What follows are the calculated longitudinal speed of sound, density, elastic constant C44 and volume per atom of 10 crystals that contain platinum. The method was PET-OMat-S, and the program was UPET 0.3.1.

| crystal | longitudinal speed of sound (km/s) | density (g/cm³) | C44 (GPa) | volume per atom (Å³) |
|---|---|---|---|---|
| NiPt3 (Cu3Au type) | 4.19 | 18.4 | 93.0 | 14.520 |
| MnFePt6 (P4/mmm) | 4.10 | 17.7 | 102.4 | 15.020 |
| CuPtIr (half-Heusler) | 3.79 | 15.8 | 21.5 | 15.766 |
| PtPb (NiAs type) | 2.76 | 14.4 | 28.0 | 23.246 |
| Ni2PtRu (R-3m) | 5.26 | 13.3 | 87.4 | 12.922 |
| PtRhPb4 (I422) | 2.76 | 13.1 | 12.4 | 23.741 |
| MnFe2Co5Pt2 (P4mm) | 4.96 | 11.5 | 122.9 | 12.261 |
| GdYPt2Pb2 (R3m) | 2.96 | 11.2 | 18.3 | 25.924 |
| Fe5Ni2Pd2Pt (P4mm) | 5.11 | 10.6 | 125.0 | 12.564 |
| Fe6CuPt (P4/mmm) | 4.42 | 10.0 | 92.9 | 12.310 |

In most cases, the crystals with the larger volume per atom show the lower elastic constant C44. Compare MnFePt6 with Ni2PtRu. The volume per atom is 15.020 Å³ for MnFePt6 and 12.922 Å³ for Ni2PtRu. The elastic constant C44 is 102.4 GPa for MnFePt6 and 87.4 GPa for Ni2PtRu. So MnFePt6 has the larger volume per atom but the higher elastic constant C44. Of all the crystals here, Fe5Ni2Pd2Pt has the highest elastic constant C44, at 125.0 GPa. PtRhPb4 has the lowest, at 12.4 GPa. Among the crystals, 3 contain lead. Their mean elastic constant C44 is 19.6 GPa, compared with 92.2 GPa for the others.